Crystals of four elements and their calculated minimum direct gaps

For 15 crystals of four elements the table gives minimum direct gaps. The numbers were calculated with PBE, run in Quantum ESPRESSO. The crystal structures were relaxed beforehand with PBEsol, a different method from the one used here. The mean atomic mass is not a calculated result. It follows directly from the formula.

| crystal | mean atomic mass (u) | minimum direct gap (eV) |
|---|---|---|
| RbYTeO (Pmm2) | 79 | 0.22 |
| Cd4Hg2SeS5 (P3m1) | 91 | 0.25 |
| Ge2Bi2Te4Se (Cm) | 128 | 0.37 |
| Rb2GaAuF6 (Fm-3m) | 55 | 0.59 |
| Y3Al3In2N8 (Cm) | 43 | 1.38 |
| CdPbTeSe (P3m1) | 132 | 1.39 |
| CsTlP2S6 (Imm2) | 59 | 1.69 |
| Ba2TiSnO6 (P4/mmm) | 54 | 2.15 |
| ZrHfTi2O8 (C222) | 41 | 2.30 |
| ScInC3N6 (R3c) | 25 | 2.76 |
| Sr2HfTiO6 (I4/m) | 50 | 2.83 |
| Ba2ZrTiO6 (Amm2) | 51 | 3.14 |
| LaLuSc2O6 (R3) | 50 | 4.27 |
| ScAlMgO4 (R3m) | 23 | 4.45 |
| LaYAl2O6 (R32) | 38 | 4.60 |

Minimum direct gap and mean atomic mass roughly move against each other: where the minimum direct gap is larger, the mean atomic mass is mostly lower. Take CdPbTeSe and RbYTeO: the minimum direct gap is larger for CdPbTeSe (1.39 eV against 0.22 eV), but the mean atomic mass is higher (132 u against 79 u). The minimum direct gap barely separates Y3Al3In2N8 (1.38 eV) from CdPbTeSe (1.39 eV). The mean atomic mass does: 43 u against 132 u. The mean minimum direct gap is 3.83 eV for the 3 crystals that contain scandium and 1.74 eV for all the others. The largest minimum direct gap belongs to LaYAl2O6, at 4.60 eV, and the smallest minimum direct gap to RbYTeO, at 0.22 eV.